Crystals that contain silicon: calculated elastic constant C44, shear modulus, elastic constant C11 and formation energy

Below are calculated values of the elastic constant C44, shear modulus, elastic constant C11 and formation energy for 10 crystals that contain silicon. The method is PET-OMat-S, and the program is UPET 0.3.1.

```
crystal,structure,C44 (GPa),shear modulus (GPa),C11 (GPa),formation energy (eV/atom)
WSiN2,P3m1,135.2,156,551.61,-0.602
NbVWSi6,I4mm,166.9,128,268.42,-0.387
Si7GeC8,R3m,153.5,177,458.31,-0.177
TiSi3Ge4,P-43m,29.2,24,87.91,0.234
ZrFePdSi2,I-4m2,76.7,78,235.09,-0.677
MnFeCo6Si8,R3,116.2,115,366.83,-0.573
Co3NiSi8,Pm-3m,72.7,60,218.07,-0.446
Zr3SiC4,P6_3mc,79.3,58,239.64,-0.315
Mg2Si,antifluorite,43.6,46,126.90,-0.148
Si2Sn,I4_1/amd,50.1,39,119.50,0.146
```

At the top of the range in shear modulus stands Si7GeC8, with 177 GPa. At the bottom stands TiSi3Ge4, with 24 GPa. Most crystals with a higher elastic constant C11 also have a higher shear modulus. The rule is not strict. The tendency fails for WSiN2 and Si7GeC8. Of the two, WSiN2 has the higher elastic constant C11, with 551.61 GPa against 458.31 GPa. But the shear modulus of WSiN2 is lower: 156 GPa against 177 GPa.